Maximum atomic spin moment and gap between filled and empty levels of selected point defects in crystals that contain oxygen

Calculation setup: HSE03, code unnamed. The table gives maximum atomic spin moment and gap between filled and empty levels for 11 point defects in crystals that contain oxygen. The structures had been relaxed with PBEsol beforehand.

\begin{tabular}{lrrrr}
\hline
crystal & crystal structure & defect & max. spin moment of an atom (μB) & gap between filled and empty levels (eV) \\
\hline
Mg3Zn2O5 & R-3m & Zn vacancy, cell of 39 atoms & 0.235 & 0.0 \\
MgZnSi2O6 & R3 & 7.14\% V & 0.799 & 3.0 \\
Hf3N2O3 & Cmcm & Nb-doped, cell of 32 atoms & 0.459 & 1.3 \\
BaScIO2 & Cmcm & S-doped, cell of 30 atoms & 0.790 & 1.3 \\
Cu2PdO4 & I4\_1/a & Pd vacancy, cell of 27 atoms & 0.526 & 0.2 \\
Al4SnO8 & C2/m & 8.33\% Pb & 0.158 & 0.8 \\
MgMn4O6 & P-1 & F interstitial, cell of 34 atoms & 3.975 & 1.8 \\
ScAl3O6 & R3 & Al vacancy (site 1 of 3), cell of 39 atoms & 0.524 & 0.5 \\
ZrHfTi2O8 & Pm & La-doped, cell of 48 atoms & 0.655 & 1.3 \\
HfTi3O8 & Cm & O vacancy (site 1 of 8), cell of 35 atoms & 0.384 & 0.0 \\
BaSrTi2O6 & R3m & Ti vacancy (site 1 of 2), cell of 39 atoms & 0.443 & 0.0 \\
\hline
\end{tabular}

Sorting by maximum atomic spin moment roughly sorts by gap between filled and empty levels as well, with a larger maximum atomic spin moment usually meaning a larger gap between filled and empty levels. Compare the Ti vacancy in BaSrTi2O6 with Al4SnO8 with 8.33% Pb: maximum atomic spin moment 0.443 μB against 0.158 μB, so the Ti vacancy in BaSrTi2O6 has the larger maximum atomic spin moment. Its gap between filled and empty levels, 0.0 eV, is still smaller than the 0.8 eV of Al4SnO8 with 8.33% Pb. Another case of this kind concerns the Pd vacancy in Cu2PdO4 and Nb-doped Hf3N2O3. Of the two, the Pd vacancy in Cu2PdO4 has the larger maximum atomic spin moment, 0.526 μB as opposed to 0.459 μB, whereas its gap between filled and empty levels is smaller: 0.2 eV against 1.3 eV for Nb-doped Hf3N2O3. The 3 crystals that contain magnesium have a mean gap between filled and empty levels of 1.6 eV, the rest a mean of 0.7 eV. The maximum atomic spin moment of MgZnSi2O6 with 7.14% V (0.799 μB) is close to that of S-doped BaScIO2 (0.790 μB). Their gap between filled and empty levels values, 3.0 eV and 1.3 eV, are not.